For 19 crystals that contain silver, the formation energy and density were calculated with SIESTA at the PW91 level and are given in the table.

| crystal | formation energy (eV/atom) | density (g/cm³) |
|---|---|---|
| LiLa3Ag4 (Im-3m) | −0.135 | 7.0 |
| Cu2AgSn (P3m1) | 0.126 | 8.9 |
| TiAl2Ag (P4/mmm) | −0.308 | 5.3 |
| LiAg (NiAs type) | −0.184 | 5.7 |
| TaAgO3 (R-3c) | −2.175 | 9.0 |
| Ag2AuSn (Pmm2) | −0.048 | 11.2 |
| AgAu3 (Cu3Au type) | −0.047 | 15.9 |
| LiAg (CsCl type) | −0.242 | 6.1 |
| InCu2Ag3 (P-6m2) | 0.152 | 9.3 |
| CdAg (CsCl type) | −0.081 | 9.5 |
| YTi2AgO6 (Pmn2_1) | −2.821 | 5.6 |
| AlNiCuAg (F-43m) | −0.053 | 7.7 |
| GaInAg2S4 (Ama2) | −0.432 | 4.5 |
| AgMo (Pmma) | 0.492 | 10.2 |
| AgTcO4 (I4_1/a) | −1.272 | 5.3 |
| Li12Ag3Hg (Pm-3m) | −0.223 | 3.8 |
| TaAgO3 (Cmcm) | −1.988 | 6.3 |
| Ag2ReTcO8 (I-4) | −1.353 | 6.2 |
| AlCu2Ag (P3m1) | −0.079 | 7.7 |

The highest density in the table is that of AgAu3, 15.9 g/cm³, and the lowest is that of Li12Ag3Hg, 3.8 g/cm³. For most crystals in the table, a higher density corresponds to a higher formation energy. One exception is TaAgO3 (R-3c). Its density is higher than that of LiAg (NiAs type) (9.0 g/cm³ against 5.7 g/cm³), but its formation energy, −2.175 eV/atom, is lower than that of LiAg (NiAs type), −0.184 eV/atom. The same kind of exception occurs for TaAgO3 (Cmcm) and Li12Ag3Hg. Although TaAgO3 (Cmcm) has the higher density of the two (6.3 g/cm³ against 3.8 g/cm³), its formation energy is lower: −1.988 eV/atom against −0.223 eV/atom. Cu2AgSn and TaAgO3 (R-3c) have nearly the same density (8.9 g/cm³ and 9.0 g/cm³) but clearly different formation energies (0.126 eV/atom and −2.175 eV/atom). For the 4 crystals that contain lithium, the mean density is 5.7 g/cm³. The rest have a mean of 8.2 g/cm³.